# Formation energy, band gap and volume per atom of crystals that contain rubidium

I ran LDA calculations in SIESTA for 9 crystals that contain rubidium, and the table collects their formation energy, band gap and volume per atom. The mean atomic mass is not a calculated result. It follows from the formula.

| crystal | formation energy (eV/atom) | band gap (eV) | mean atomic mass (u) | volume per atom (Å³) |
|---|---|---|---|---|
| RbHg2AsSe (I-4m2) | -0.2791 | 0.00 | 128.11 | 32.1 |
| Cs3Rb3Au2Ge8 (Pmm2) | -0.3345 | 0.70 | 101.88 | 32.0 |
| Rb2TeBr6 (Fm-3m) | -1.4818 | 1.44 | 86.44 | 31.4 |
| Rb2TeBr5Cl (I4mm) | -1.5009 | 1.49 | 81.50 | 30.7 |
| Rb2TeBr3Cl3 (Fmm2) | -1.5437 | 1.59 | 71.62 | 29.2 |
| CsRbW4N12 (F-43m) | -0.0647 | 0.00 | 62.32 | 16.2 |
| RbYF4 (R-3m) | -4.0879 | 7.06 | 41.73 | 15.8 |
| RbHf2AlSO5 (Pmmm) | -2.8981 | 1.77 | 58.15 | 15.6 |
| RbHf2AlO6 (P4/mmm) | -3.3731 | 2.27 | 56.54 | 13.8 |

Volume per atom ranges from 13.8 Å³ for RbHf2AlO6 up to 32.1 Å³ for RbHg2AsSe. Crystals with a higher mean atomic mass mostly have a larger volume per atom as well, though not in every case. One case against the trend: for RbHf2AlSO5 the mean atomic mass is 58.15 u and the volume per atom is 15.6 Å³, for RbYF4 the mean atomic mass is 41.73 u and the volume per atom is 15.8 Å³. The higher mean atomic mass here comes with the smaller volume per atom.

With LDA, the calculated band gaps usually come out smaller than the measured values.